## Computed mean nearest-neighbour distance and density of crystals of space group P4/mmm that contain nitrogen

I calculated the mean nearest-neighbour distance and density of 9 crystals of space group P4/mmm that contain nitrogen with revPBE in SIESTA. The results are in the table.

```
crystal  mean nearest-neighbour distance (Å)  density (g/cm³)
Nb2SiN                                 2.411            6.639
ScInN2                                 2.319            6.168
ZrHfN2                                 2.297           10.191
Hf3NbN4                                2.235           12.128
Nb2CN                                  2.233            7.866
HfTiN2                                 2.216            9.623
TiTaN2                                 2.178           10.260
Ti3NbN4                                2.127            6.014
NbCr3N4                                2.086            6.491
```

Sorting by mean nearest-neighbour distance does not sort the density in any recognizable way. With mean nearest-neighbour distances of 2.235 Å and 2.233 Å, Hf3NbN4 and Nb2CN are close in mean nearest-neighbour distance, yet their densities of 12.128 g/cm³ and 7.866 g/cm³ are not. The mean nearest-neighbour distance ranges from 2.086 Å for NbCr3N4 to 2.411 Å for Nb2SiN.